**Values of outward shift of the neighbours and maximum shift of a host atom for a set of point defects in crystals that contain molybdenum**

Below are the outward shift of the neighbours and maximum shift of a host atom of 13 point defects in crystals that contain molybdenum, all calculated with r2SCAN+D3(BJ) in VASP 6.6.1.

```
crystal	crystal structure	defect	mean outward shift of neighbours (Å)	max. shift of a host atom (Å)
Ta2WMoS8	Pmm2	Ta vacancy (site 1 of 2), cell of 23 atoms	0.0	0.10
NbMoSe4	P-6m2	Mo-on-Nb antisite, cell of 24 atoms	0.0	0.08
WMo3SeS7	Cm	Se-on-S antisite (site 7 of 7), cell of 24 atoms	0.0	0.03
W2Mo2Se3S5	P3m1	Mo vacancy (site 1 of 2), cell of 35 atoms	0.1	0.17
NbMo3Se4S4	Pm	Nb-on-Mo antisite (next to 3 S and 3 Se), cell of 24 atoms	0.0	0.08
WMoS4	P-6m2	S-on-Mo antisite, cell of 24 atoms	0.0	0.06
VMoSe2S2	P-6m2	Se-on-Mo antisite, cell of 24 atoms	0.1	0.18
Mo4Se7S	Pm	S-on-Se antisite (site 4 of 7), cell of 24 atoms	0.0	0.02
TaMoSe4	P-6m2	Se vacancy (next to 3 Ta), cell of 23 atoms	-0.1	0.16
Mo2TeS3	P3m1	S vacancy (site 1 of 3), cell of 23 atoms	0.0	0.04
VMoS4	P-6m2	V vacancy, cell of 23 atoms	0.1	0.62
ZrWMo2S8	Pmm2	Mo vacancy (site 1 of 2), cell of 23 atoms	0.1	0.69
Ti2Mo2Se7S	P3m1	Ti vacancy (site 2 of 2), cell of 35 atoms	0.5	1.15
```

Broadly speaking, a crystal with a larger outward shift of the neighbours also has a larger maximum shift of a host atom, but the pattern is not strict. Compare the Se-on-S antisite in WMo3SeS7 with the Se vacancy in TaMoSe4. The outward shift of the neighbours of the Se-on-S antisite in WMo3SeS7 is larger (0.0 Å against −0.1 Å), and still its maximum shift of a host atom of 0.03 Å is smaller than that of the Se vacancy in TaMoSe4, which is 0.16 Å. Looking at maximum shift of a host atom, the Ti vacancy in Ti2Mo2Se7S comes out highest at 1.15 Å and the S-on-Se antisite in Mo4Se7S lowest at 0.02 Å.